For 6 crystals of space group R-3m, the formation energy, elastic constant C12, volume per atom and elastic constant C11 were obtained from PET-OMat-S calculations carried out in UPET, and the results are compiled below.

| crystal | formation energy (eV/atom) | C12 (GPa) | volume per atom (Å³) | C11 (GPa) |
|---|---|---|---|---|
| Zn6AsP3 | -0.0064 | 51 | 19.291 | 103.4 |
| FeCuSi4 | -0.1188 | 111 | 13.567 | 193.6 |
| AlNi | -0.4027 | 94 | 12.556 | 194.8 |
| Cu4Pt | -0.0482 | 114 | 12.819 | 270.7 |
| MnFe2Ni12Pt | -0.0815 | 122 | 11.389 | 332.8 |
| CoNiPt2 | -0.0563 | 146 | 13.513 | 358.1 |

- With 146 GPa, the elastic constant C12 of CoNiPt2 is the highest in the set. The lowest elastic constant C12, 51 GPa, is calculated for Zn6AsP3.
- As a general tendency, crystals whose elastic constant C11 is higher also have a higher elastic constant C12.
- This tendency is not followed by AlNi and FeCuSi4. Although the elastic constant C11 of AlNi is higher (194.8 GPa against 193.6 GPa), its elastic constant C12 of 94 GPa is lower than the 111 GPa of FeCuSi4.
- A mean elastic constant C12 of 127 GPa is found for the 3 crystals that contain platinum, and of 85 GPa for the others.